Here are 9 crystals that contain sulfur. The columns show band gap and effective electron mass. These are calculated values. The method is GLLB-SC, and the program is GPAW 26.7.0. The geometries were not relaxed in this step. They had been relaxed with r2SCAN before.

| crystal | band gap (eV) | electron mass (mₑ) |
|---|---|---|
| Tl2SnAs2S6 (P-3) | 1.986 | 0.41 |
| Zn2CdHg3Se3S3 (P31m) | 0.811 | 0.07 |
| MgIn4HgS8 (F-43m) | 2.013 | 0.13 |
| K2S (antifluorite) | 6.029 | 0.46 |
| HfTiSn2S8 (C2/m) | 0.924 | 0.27 |
| Cd3HgSe2S2 (Cm) | 1.124 | 0.09 |
| Mg3Hg3SeS5 (P3m1) | 0.896 | 0.14 |
| InS (Pnnm) | 2.462 | 0.39 |
| Zr2TeS3 (C2) | 2.482 | 1.03 |

K2S has the largest band gap in the table, at 6.029 eV. Zn2CdHg3Se3S3 has the smallest, at 0.811 eV. The effective electron mass tends to follow the band gap. Crystals whose band gap is larger mostly have an effective electron mass that is larger. Not every pair fits. MgIn4HgS8 has the larger band gap, 2.013 eV compared with 0.924 eV for HfTiSn2S8. Its effective electron mass, 0.13 mₑ, is smaller than the 0.27 mₑ of HfTiSn2S8. A similar band gap does not mean a similar effective electron mass. InS has 2.462 eV and Zr2TeS3 has 2.482 eV. Yet their effective electron mass values are 0.39 mₑ and 1.03 mₑ. Split the table into two groups. The 3 crystals that contain selenium have a mean band gap of 0.944 eV. The rest average 2.649 eV.